The table below lists the densities of states near the Fermi level of 9 crystals of space group P6_3/mmc, as calculated with LDA in VASP 6.6.1. The atomic positions and cell shapes had been optimized beforehand with r2SCAN. The mean atomic mass is obtained from the formula, not from the computational results.

| crystal | DOS within 0.2 eV of the Fermi level (states/eV per atom) | mean atomic mass (u) |
|---|---|---|
| CaIn2 | 0.174 | 90 |
| InAg2 | 0.251 | 110 |
| InAu2 | 0.272 | 170 |
| Ag | 0.280 | 108 |
| Nb2SiAs | 0.425 | 72 |
| Mg3Sn | 0.444 | 48 |
| GaMo2C | 0.577 | 68 |
| V3Pb | 1.410 | 90 |
| Sc3Al | 1.599 | 40 |

- As a rule, those crystals whose density of states near the Fermi level is higher have a mean atomic mass that is lower.
- Not every pair follows the trend. InAu2, whose density of states near the Fermi level is higher than that of CaIn2 (0.272 states/eV per atom versus 0.174 states/eV per atom), has a mean atomic mass of 170 u, which is higher than the 90 u found for CaIn2.
- The density of states near the Fermi level ranges from 0.174 states/eV per atom for CaIn2 to 1.599 states/eV per atom for Sc3Al.
- For the 3 crystals that contain indium, the density of states near the Fermi level averages 0.232 states/eV per atom. The other crystals have a mean value of 0.789 states/eV per atom.